Table of substitution energy, change in volume per atom and distance to the site's neighbours for point defects in crystals that contain silicon

Listed here are the substitution energy, change in volume per atom and distance to the site's neighbours of 16 point defects in crystals that contain silicon. All values were obtained from PET-MAD-S 1.6 calculations run in UPET 0.3.1.

```
crystal,crystal structure,defect,substitution energy (eV),change in volume (%),mean distance to neighbours (Å)
TaSi2,P6_222,"Al-doped, cell of 27 atoms",0.131,0.81,2.85
HfTiSi4,F222,"Nb-doped, cell of 36 atoms",-0.197,0.11,2.76
TiNiSi2,Pmmm,"In-doped, cell of 32 atoms",1.132,2.57,2.76
WSiGe,I4mm,"In-doped, cell of 27 atoms",1.305,1.78,2.74
ZnSiSb2,R3m,"Ge-doped, cell of 52 atoms",-0.228,0.28,2.72
Pd2Si,P-62m,"Sb-doped, cell of 27 atoms",0.846,2.66,2.72
NiPt5SiGe3,Amm2,"Sb-doped, cell of 30 atoms",0.598,1.73,2.66
Si5Ge6Sn,P31m,"Sb-doped, cell of 36 atoms",0.543,1.45,2.65
WSi2,I4/mmm,"V-doped, cell of 27 atoms",-0.373,-0.77,2.57
Si7Ge3,C2,"Sn-doped, cell of 30 atoms",0.541,1.69,2.55
YNi2Si2,I4/mmm,"Sb-doped, cell of 25 atoms",0.812,2.99,2.52
SrSi2,P4_132,"Al-doped, cell of 24 atoms",0.090,1.16,2.45
Si2Ge,P3m1,"P-doped, cell of 48 atoms",0.256,-0.12,2.40
SiSnC2,R3m,"Pb-doped, cell of 28 atoms",2.948,3.64,2.30
Si3Ge2SnC2,P3m1,"In-doped, cell of 32 atoms",-0.162,0.03,2.24
Si2Ge3Sn,P3m1,"B-doped, cell of 24 atoms",0.973,-3.59,2.19
```

On the whole, substitution energy increases along with change in volume per atom: where the change in volume per atom is larger, the substitution energy is usually higher too. A counterexample is given by Al-doped SrSi2 and B-doped Si2Ge3Sn. Although Al-doped SrSi2 has the larger change in volume per atom (1.16 % against −3.59 %), a lower substitution energy is obtained for it (0.090 eV against 0.973 eV). The defects are neutral, and their energies refer to atoms exchanged with the pure elements.